**Films with (100) faces: density of states near the Fermi level and work function**

Below are the calculated density of states near the Fermi level and work function of 7 films with (100) faces. The calculations used PBE as implemented in Quantum ESPRESSO 7.5. Structural relaxation was carried out in advance with PBEsol, and the values were calculated for those structures.

```
crystal       crystal structure    film  DOS within 0.2 eV of the Fermi level (states/eV per atom)  work function (eV)
Zr2N(100)                rutile  13.4 Å                                                      0.782               3.314
TiSi(100)                  Pnma   9.7 Å                                                      0.562               2.963
NaMnP(100)               P4/nmm   9.3 Å                                                      0.516               3.250
Zr2SiGe(100)             Pmn2_1  11.5 Å                                                      0.447               3.509
Sn4Pb(100)                I-4m2   7.0 Å                                                      0.402               4.026
ZnCu2(100)               I4/mmm   3.9 Å                                                      0.358               4.177
NiAs2(100)                 Pnnm  11.8 Å                                                      0.326               4.716
```

Among these crystals, NiAs2(100) has the largest work function, 4.716 eV, and TiSi(100) has the smallest, 2.963 eV. There is a general tendency for a larger work function to go with a lower density of states near the Fermi level.

The tendency does not hold for Zr2N(100) and TiSi(100). Although the work function of Zr2N(100) is larger (3.314 eV compared with 2.963 eV), its density of states near the Fermi level of 0.782 states/eV per atom is higher than the 0.562 states/eV per atom of TiSi(100). Zr2N(100) and NaMnP(100) have nearly the same work function (3.314 eV and 3.250 eV), yet their densities of states near the Fermi level differ clearly: 0.782 states/eV per atom and 0.516 states/eV per atom.